**Crystals that contain oxygen compared by band gaps**

Here we compare 10 crystals that contain oxygen. We calculate their band gaps with r2SCAN, using VASP 6.6.1. Before these calculations, we relax the crystal structures with PBEsol. The column of mean atomic mass needs no calculation. We read it off the formula.

```
crystal    structure  mean atomic mass (u)  band gap (eV)
NaTaO3        P4/mbm                 50.39           2.79
HfSn3O6       P4/mmm                 63.06           2.19
LaCuC2O6         R-3                 32.25           1.35
Au2O3           Fdd2                 88.39           1.26
Ba2TaAlO6     P4/mmm                 57.86           1.19
LaCoO3          Imma                 49.17           0.00
RuO2            Pa-3                 44.36           0.00
TiCdTeO2      P4/mmm                 63.98           0.00
TaNb3O8         C2/m                 48.97           0.00
Ti2S2O         P-6m2                 35.17           0.00
```

For HfSn3O6 and TiCdTeO2, the mean atomic mass is almost equal at 63.06 u and 63.98 u, whereas the band gap comes to 2.19 eV and 0.00 eV. In this table, the mean atomic mass and the band gap show no clear relation.